Table of minimum direct gaps for crystals of three elements

This table gathers calculated minimum direct gaps for 7 crystals of three elements. The calculations were done in PySCF with PBE0. The crystal structures had been relaxed with PBE+D3(BJ) before these calculations. The mean atomic mass in the table is not a result of the calculations. It follows directly from the formula.

| crystal | structure | minimum direct gap (eV) | mean atomic mass (u) |
|---|---|---|---|
| LiAlBr4 | P-4m2 | 2.3 | 58.92 |
| MoSeS | P6_3mc | 2.9 | 68.99 |
| VBiC2 | P6_3mc | 1.4 | 70.99 |
| Cd2PI | R3m | 1.5 | 95.67 |
| SnPbP2 | R3m | 1.9 | 96.96 |
| TaSbSe5 | Pm | 0.3 | 99.65 |
| Cd2AsI | R3m | 1.1 | 106.66 |

The mean atomic mass and the minimum direct gap mostly move in opposite directions here. Not every pair fits. SnPbP2 has a mean atomic mass of 96.96 u and VBiC2 one of 70.99 u, so the mean atomic mass of SnPbP2 is higher, but the minimum direct gap of SnPbP2 is larger: 1.9 eV, compared with 1.4 eV for VBiC2. Of the crystals in the table, MoSeS has the largest minimum direct gap, at 2.9 eV, and TaSbSe5 has the smallest minimum direct gap, at 0.3 eV.